For 12 films that contain antimony, the table gives the ionisation energy, minimum direct gap and electron affinity, all calculated in VASP 6.6.1 at the r2SCAN level. The structures used here come from an earlier relaxation with PBE.

\begin{tabular}{lrrrrr}
\hline
crystal & crystal structure & film & ionisation energy (eV) & minimum direct gap (eV) & electron affinity (eV) \\
\hline
Al6SbAs4P(010) & Cm & 18.4 Å & 5.449 & 1.511 & 4.3 \\
AlInSbP(11-20) & P3m1 & 8.6 Å & 5.362 & 1.530 & 3.8 \\
GaIn2SbP2(11-20) & P3m1 & 6.4 Å & 5.221 & 0.723 & 4.5 \\
AlGa2SbAs2(010) & Cm & 8.4 Å & 5.178 & 1.356 & 4.0 \\
BiSb3Te3Se3(010) & Cm & 8.3 Å & 5.120 & 1.261 & 4.0 \\
Al2GaSb2As(11-20) & P3m1 & 8.6 Å & 5.116 & 1.425 & 4.0 \\
Ga2SbP(110) & – & 9 Å, P at the surface & 5.067 & 0.675 & 4.5 \\
BSb(110) & – & 8 Å, Sb at the surface & 4.965 & 1.124 & 4.5 \\
In3SbAsP(100) & Imm2 & 11.1 Å & 4.876 & 0.699 & 4.2 \\
GaIn3Sb4(010) & Cm & 9.3 Å & 4.794 & 1.000 & 3.9 \\
PtSb2(001) & Pa-3 & 6.5 Å & 4.786 & 0.352 & 4.6 \\
GaSb(110) & zinc blende & 13.2 Å & 4.704 & 0.811 & 4.1 \\
\hline
\end{tabular}

At 5.449 eV, the ionisation energy of Al6SbAs4P(010) is the highest ionisation energy here. The lowest ionisation energy is that of GaSb(110), at 4.704 eV. On the whole, a higher ionisation energy goes along with a larger minimum direct gap in this table. GaIn2SbP2(11-20) doesn't follow this tendency: its ionisation energy is higher than that of Al2GaSb2As(11-20) (5.221 eV against 5.116 eV), yet its minimum direct gap is smaller (0.723 eV against 1.425 eV). A further case is Ga2SbP(110) compared with GaIn3Sb4(010). With 5.067 eV against 4.794 eV, the ionisation energy of Ga2SbP(110) is higher, yet its minimum direct gap is smaller: 0.675 eV for Ga2SbP(110) and 1.000 eV for GaIn3Sb4(010). The 4 crystals that contain aluminium have a mean ionisation energy of 5.276 eV, the others one of 4.942 eV. GaIn3Sb4(010) and PtSb2(001) have nearly the same ionisation energy (4.794 eV and 4.786 eV), but clearly different values of minimum direct gap: 1.000 eV and 0.352 eV.